# Calculated gap between filled and empty levels and defect formation energy for point defects in crystals that contain mercury

This table collects calculated gap between filled and empty levels and defect formation energy for 8 point defects in crystals that contain mercury. The method throughout is PBEsol, and the program is GPAW.

```
crystal	crystal structure	defect	gap between filled and empty levels (eV)	defect formation energy (eV)
K2Hg2BiSb	P-6m2	Bi-on-Sb antisite, cell of 24 atoms	0.0	0.2
Zn2CdHg3Te6	Cm	Hg interstitial, cell of 25 atoms	0.0	1.0
Cd3Hg3TeSe5	P3m1	Se interstitial, cell of 37 atoms	0.0	1.1
ZnHg2Te2Se	Imm2	Se-on-Hg antisite (next to 4 Te), cell of 30 atoms	0.2	1.6
Hg2TeSe	R3m	Hg vacancy (next to 3 Se and 1 Te), cell of 27 atoms	0.0	1.7
HgZnTe2	R3m	Te-on-Zn antisite, cell of 28 atoms	0.4	2.2
AlInHgTe4	I-4	Te-on-In antisite, cell of 35 atoms	0.0	2.2
Zn2CdHgS4	P3m1	Hg vacancy, cell of 31 atoms	0.0	2.3
```

In this table the gap between filled and empty levels and the defect formation energy show no clear relation to each other. Of the crystals listed, the Hg vacancy in Zn2CdHgS4 has the highest defect formation energy, at 2.3 eV, and the Bi-on-Sb antisite in K2Hg2BiSb has the lowest defect formation energy, at 0.2 eV.

These energies describe neutral defects, where atoms are exchanged with the pure elements.